The table lists the change in volume per atom and distance to the site's neighbours of 9 point defects in crystals that contain niobium, calculated with CHGNet 0.3.0 in the chgnet package.

```
crystal,crystal structure,defect,change in volume (%),mean distance to neighbours (Å)
Nb3Al,Pm-3n,8.33% Zr,1.562,3.0653
NbP,I4_1md,"Sn-doped, cell of 36 atoms",1.741,2.7494
KNbO3,Amm2,16.7% S,13.396,2.4928
TaNbN2,P-3m1,16.7% O,0.853,2.4044
NbInO4,P2/c,"Pb-doped, cell of 24 atoms",3.113,2.3623
LiNbO3,R3c,12.5% Mn,0.731,2.2159
TaNbO5,Immm,"Zr-doped, cell of 28 atoms",1.532,2.1050
Nb2O5,C2/c,"Sn-doped, cell of 28 atoms",0.395,2.0751
HfNbIr2O8,C2/m,6.25% N,0.220,2.0167
```

The change in volume per atom and the distance to the site's neighbours tend to rise together: a larger change in volume per atom usually comes with a larger distance to the site's neighbours. The tendency does not hold for KNbO3 with 16.7% S and Nb3Al with 8.33% Zr. Although KNbO3 with 16.7% S has a larger change in volume per atom (13.396 % against 1.562 %), its distance to the site's neighbours is smaller than that of Nb3Al with 8.33% Zr (2.4928 Å against 3.0653 Å). The smallest change in volume per atom belongs to HfNbIr2O8 with 6.25% N (0.220 %), the largest change in volume per atom to KNbO3 with 16.7% S (13.396 %). A similar change in volume per atom, 1.562 % for Nb3Al with 8.33% Zr and 1.532 % for Zr-doped TaNbO5, does not bring a similar distance to the site's neighbours. The values are 3.0653 Å and 2.1050 Å.